**Elastic constant C11, formation energy and elastic constant C33 across crystals that contain arsenic**

Ran 11 crystals that contain arsenic in UPET 0.3.1 with PET-OMat-S. The table lists the resulting elastic constant C11, formation energy and elastic constant C33. Mean atomic mass was taken from the chemical formula. No calculation involved.

| crystal | structure | mean atomic mass (u) | C11 (GPa) | formation energy (eV/atom) | C33 (GPa) |
|---|---|---|---|---|---|
| Na2MnCoAs2 | P-4m2 | 52 | 88.1 | -0.353 | 53.00 |
| In2AsP | R-3m | 84 | 96.6 | -0.008 | 87.62 |
| CoRhAs | P-62m | 79 | 101.7 | -0.146 | 187.13 |
| AlGaInAs3 | P6_3mc | 73 | 102.6 | -0.319 | 120.78 |
| Ga2InAs3 | I-4m2 | 80 | 103.3 | -0.283 | 83.07 |
| Al2Ga2InAs5 | R3m | 68 | 110.9 | -0.352 | 121.91 |
| V2Ga3As3 | R32 | 67 | 112.1 | -0.005 | 185.64 |
| Mg2ZnAs2 | P-4m2 | 53 | 122.5 | -0.405 | 98.94 |
| Co2Cu2SbAs | P4mm | 74 | 175.5 | -0.044 | 227.64 |
| InBAsN | P3m1 | 54 | 200.2 | -0.066 | 191.94 |
| TaAs | I4_1md | 128 | 278.7 | -0.525 | 242.29 |

Where the elastic constant C11 is higher, the elastic constant C33 is mostly higher as well. One case that does not fit: Mg2ZnAs2 against CoRhAs. The elastic constant C11 of Mg2ZnAs2 is higher (122.5 GPa against 101.7 GPa). Its elastic constant C33 is lower (98.94 GPa against 187.13 GPa).

For elastic constant C11, TaAs is at the top with 278.7 GPa and Na2MnCoAs2 at the bottom with 88.1 GPa. CoRhAs and Ga2InAs3 barely differ in elastic constant C11 (101.7 GPa, 103.3 GPa). In elastic constant C33 they are well apart (187.13 GPa, 83.07 GPa).

Whether each of these crystals can be made is open. These calculations don't answer it, and some crystals exist only on paper.